**Crystals that contain ruthenium: calculated volume per atom, elastic constant C33, bulk modulus and shear modulus**

I ran SevenNet-0 calculations in SevenNet for 14 crystals that contain ruthenium, and the table gives the resulting volume per atom, elastic constant C33, bulk modulus and shear modulus.

```
crystal,volume per atom (Å³),C33 (GPa),bulk modulus (GPa),shear modulus (GPa)
NiRuSn8 (I-4c2),23.295,85.3,65.46,12.74
ThRu2Ge2 (I4/mmm),18.556,199.4,143.61,31.31
Ta5RuW4 (P4/mmm),16.917,291.8,251.32,41.50
TaNb2Ru3 (P4/mmm),16.203,231.4,215.63,14.86
HfRu2Si2 (I4/mmm),15.584,294.4,165.88,14.85
PtRhRu2 (P3m1),14.532,354.2,261.64,51.33
TiNbAl2Ru4 (P4/mmm),14.482,287.9,214.59,59.26
CoNiRu2Si8 (R-3m),14.177,203.4,149.00,4.82
Zn4CuRu (P6/mmm),13.762,146.8,114.66,19.80
Co2NiRuSi8 (R3m),13.548,199.2,154.68,13.27
Ga5Co2Ru3 (R-3m),13.282,273.2,182.70,56.98
Co3Ru3WMo (P-6m2),13.221,345.4,247.52,41.13
Al2CoRu (P4/mmm),12.684,231.4,194.17,55.78
Fe2NiRu (R-3m),11.746,445.5,177.01,42.38
```

There was a general tendency for a higher bulk modulus to go with a higher elastic constant C33. This did not hold for TaNb2Ru3 compared with HfRu2Si2. With a higher bulk modulus of 215.63 GPa against 165.88 GPa, TaNb2Ru3 still had a lower elastic constant C33, 231.4 GPa against 294.4 GPa. I found a further exception in Ta5RuW4 compared with Fe2NiRu. The bulk modulus of Ta5RuW4 was higher (251.32 GPa vs. 177.01 GPa), but the elastic constant C33 of Ta5RuW4 was lower (291.8 GPa vs. 445.5 GPa). Fe2NiRu had the highest elastic constant C33 in the table (445.5 GPa), and NiRuSn8 had the lowest elastic constant C33 (85.3 GPa).